We report Debye temperature and shear modulus of 7 crystals that contain oxygen, all computed with PBE+D3(BJ) using VASP 6.6.1.

```
crystal,structure,elastic Debye temperature (K),shear modulus (GPa)
SrMgO2,P4/mmm,567.70,74
ZnO,wurtzite,387.44,39
ZnO,zinc blende,380.58,37
SrMg3O4,Pm-3m,692.77,90
GeO2,P4_2/mnm,711.71,126
Sr3MgO4,Pm-3m,490.91,65
CuSnO2,I4mm,267.23,22
```

Extremes of shear modulus: GeO2 at 126 GPa and CuSnO2 at 22 GPa. Shear modulus and Debye temperature rank the crystals identically.